### Crystals of space group P3m1, with calculated shear modulus, elastic constant C13 and minimum optical phonon frequency

Calculations with PET-OMAD-S in UPET 0.3.1 gave the shear modulus, elastic constant C13 and minimum optical phonon frequency shown here. The table contains 9 crystals of space group P3m1. The mean atomic mass is not a result of the calculations. It follows from the formula.

```
crystal,shear modulus (GPa),mean atomic mass (u),C13 (GPa),min. optical phonon at Γ (cm⁻¹)
MgZnO2,41,30.42,96.91,122.4
Nb2Si4Ge3C3,38,46.01,60.73,35.4
Mg3Sn3SeS5,34,55.69,49.36,42.1
ZnHgS2,22,82.52,46.77,40.0
Be3Cd3Se2S4,25,54.20,45.00,28.6
Ga3InB2As6,40,66.26,37.36,33.0
Al2CS,60,24.51,36.38,152.2
Ga2CS,56,45.88,30.29,104.3
In2CS,32,68.43,30.07,66.9
```

Among these crystals, the shear modulus is highest for Al2CS (60 GPa). It is lowest for ZnHgS2 (22 GPa). Crystals with a higher mean atomic mass mostly have a lower shear modulus. This is a tendency, and exceptions occur. Ga3InB2As6 and Be3Cd3Se2S4 go against this tendency. Ga3InB2As6 has the higher mean atomic mass of the two (66.26 u against 54.20 u). Yet its shear modulus is higher (40 GPa against 25 GPa). Among the crystals, 4 contain carbon. Their mean shear modulus is 46 GPa, against 32 GPa for the rest. Consider the series Al2CS 60 GPa, Ga2CS 56 GPa, In2CS 32 GPa. One element moves down its group, and the shear modulus falls at every step.